Using MACE-MPA-0 as implemented in MACE, the mean nearest-neighbour distance and density were calculated for 12 crystals of three elements. The results are shown below. The mean atomic mass is not a result of the calculations. It follows directly from the chemical formula.

| crystal | structure | mean nearest-neighbour distance (Å) | mean atomic mass (u) | density (g/cm³) |
|---|---|---|---|---|
| BaBrCl | P4/nmm | 3.19 | 84.23 | 4.112 |
| Al2GaTl | P2/m | 3.07 | 82.02 | 6.427 |
| SrPdAs | P6_3/mmc | 2.79 | 89.65 | 6.216 |
| AlGa3Sb4 | Cm | 2.68 | 90.40 | 5.033 |
| AlGa2Sb3 | P6_3mc | 2.68 | 88.62 | 4.939 |
| LaRu3Si2 | P6/mmm | 2.57 | 83.05 | 8.126 |
| Li4SeS | P4/mmm | 2.53 | 23.13 | 2.255 |
| AlBiN2 | P4/mmm | 2.40 | 65.99 | 7.880 |
| Zr4AlN3 | P6_3/mmc | 2.37 | 54.24 | 6.258 |
| Y3AlN4 | P-43m | 2.10 | 43.72 | 4.434 |
| Mg2SnO4 | Pbam | 2.05 | 33.05 | 4.755 |
| AlIn2N3 | P3m1 | 2.05 | 49.77 | 5.800 |

Look at LaRu3Si2 (mean nearest-neighbour distance 2.57 Å, mean atomic mass 83.05 u) and Li4SeS (mean nearest-neighbour distance 2.53 Å, mean atomic mass 23.13 u): close in the one, clearly apart in the other. Crystals with a larger mean nearest-neighbour distance mostly have a higher mean atomic mass as well. Not every pair follows this. Although BaBrCl has a larger mean nearest-neighbour distance than AlGa3Sb4 (3.19 Å against 2.68 Å), its mean atomic mass is lower (84.23 u against 90.40 u).